**Calculated distance to the site's neighbours, maximum atomic spin moment, change in volume per atom and maximum gap near the Fermi level: point defects in crystals that contain phosphorus**

The table below lists the distance to the site's neighbours, maximum atomic spin moment, change in volume per atom and maximum gap near the Fermi level of 9 point defects in crystals that contain phosphorus, calculated with r2SCAN in VASP.

```
crystal  crystal structure                      defect  mean distance to neighbours (Å)  max. spin moment of an atom (μB)  change in volume (%)  max. gap near the Fermi level (eV)
AlGaAsP                R3m  Fe-doped, cell of 28 atoms                             2.39                               3.6                  -0.1                               0.473
ZnSnP2               I-42d   V-doped, cell of 32 atoms                             2.34                               1.1                  -1.5                               0.288
MoPO5                 P4/n                        5% N                             1.66                               0.9                   0.8                               1.564
Sr3P2O8               R-3m                     12.5% F                             2.27                               0.3                   3.4                               1.800
Ca2PI                 R-3m                      25% Se                             3.12                               0.2                  -4.3                               1.496
BPO4                   I-4                    12.5% Zn                             1.87                               0.1                   3.8                               7.027
LaYP2O8              I-4m2                    16.7% Ge                             1.74                               0.1                   2.0                               5.692
BaPS3               P2_1/c                      25% Ge                             2.27                               0.1                   2.2                               2.635
LiZnPS4                I-4  Sn-doped, cell of 35 atoms                             2.38                               0.1                   2.4                               3.127
```

Crystals with a larger maximum atomic spin moment tend to have a smaller maximum gap near the Fermi level. Fe-doped AlGaAsP and V-doped ZnSnP2 go against this tendency. The maximum atomic spin moment is 3.6 μB for Fe-doped AlGaAsP and 1.1 μB for V-doped ZnSnP2, so it is larger for Fe-doped AlGaAsP, but the maximum gap near the Fermi level of Fe-doped AlGaAsP is larger: 0.473 eV compared with 0.288 eV.